### Crystals of space group Cmcm compared by minimum direct gaps

This table holds minimum direct gaps for 6 crystals of space group Cmcm. The values come from PBEsol calculations run in CP2K 2026.2. The geometries were taken from an earlier relaxation with PBE. The mean atomic mass is not a result of the calculations. It follows directly from the formula.

| crystal | mean atomic mass (u) | minimum direct gap (eV) |
|---|---|---|
| LiZrCuS3 | 42.98 | 0.44 |
| La3NbO7 | 56.51 | 3.05 |
| PbSbClO2 | 79.28 | 1.80 |
| MgMn2Se3 | 61.85 | 0.72 |
| NaTaO3 | 50.39 | 4.01 |
| MgTi2O5 | 25.00 | 2.85 |

No crystal here exceeds the minimum direct gap of NaTaO3, which is 4.01 eV, and none falls below that of LiZrCuS3, which is 0.44 eV. For these crystals, the minimum direct gap and the mean atomic mass show no evident connection.